### Results for crystals that contain silver: densities of states near the Fermi level

For 16 crystals that contain silver, the densities of states near the Fermi level were calculated with r2SCAN+rVV10, using VASP 6.6.1, and the results are collected in the table. Before these calculations, the crystal structures had been relaxed with PBEsol. Mean atomic masses were worked out from the formulas and do not depend on the method of calculation.

| crystal | mean atomic mass (u) | DOS within 0.2 eV of the Fermi level (states/eV per atom) |
|---|---|---|
| AgPt (WC type) | 151 | 0.36 |
| AgIr (Cmmm) | 150 | 0.97 |
| Ag3Hg3Sn2 (Pmm2) | 145 | 0.31 |
| Ag2Pb2TeC (P-6m2) | 128 | 0.24 |
| Ag3AuSn4 (P2/m) | 124 | 0.34 |
| Ag3PtSn4 (P2/m) | 124 | 0.34 |
| InAg (WC type) | 111 | 0.26 |
| Cu5AgPtIr (Pmm2) | 102 | 0.44 |
| InCuAgSn (Pmn2_1) | 101 | 0.34 |
| NaAg4Sb2 (R-3m) | 100 | 0.28 |
| ZnAg (R-3m) | 87 | 0.26 |
| NiAgSbCl (R3m) | 81 | 0.55 |
| ScAg (CsCl type) | 76 | 0.69 |
| AlCu2Ag2 (I4mm) | 74 | 0.24 |
| TiAl5AgW2 (Fmm2) | 73 | 0.69 |
| Al2NiAg (R-3m) | 55 | 0.35 |

In these data the mean atomic mass does not follow the density of states near the Fermi level in any evident way.